The table lists the formation energy, density and mean nearest-neighbour distance of 9 crystals that contain indium, calculated with PET-OMat-S in UPET. Unlike the other columns, the mean atomic mass follows from the formula rather than from the calculations.

```
crystal       structure  formation energy (eV/atom)  density (g/cm³)  mean nearest-neighbour distance (Å)  mean atomic mass (u)
Al2InBN4           P3m1                     -0.6530             4.55                                 1.80                 29.45
Al2InN3              Cm                     -0.8738             4.74                                 1.94                 35.13
Y2Sc2GaIn2N7       Imm2                     -0.9325             6.20                                 2.28                 47.51
In8SbP7              Cm                     -0.1946             4.73                                 2.59                 78.57
In7As3P4            R3m                     -0.2250             4.92                                 2.60                 82.31
MgIn2Se4         spinel                     -0.7077             5.03                                 2.67                 81.40
In3Os          P4_2/mnm                      0.0197             9.54                                 2.69                133.67
InAlSb2           F-43m                     -0.1115             4.81                                 2.75                 96.33
BaIn2Si2           P4mm                     -0.0174             4.31                                 2.89                 84.63
```

In general, where the mean atomic mass is higher, the mean nearest-neighbour distance is larger too. One exception is In3Os compared with BaIn2Si2. Its mean atomic mass is higher (133.67 u against 84.63 u), while its mean nearest-neighbour distance is smaller (2.69 Å against 2.89 Å). At 2.89 Å, the mean nearest-neighbour distance of BaIn2Si2 is the largest in the set. Al2InBN4 has the smallest, 1.80 Å.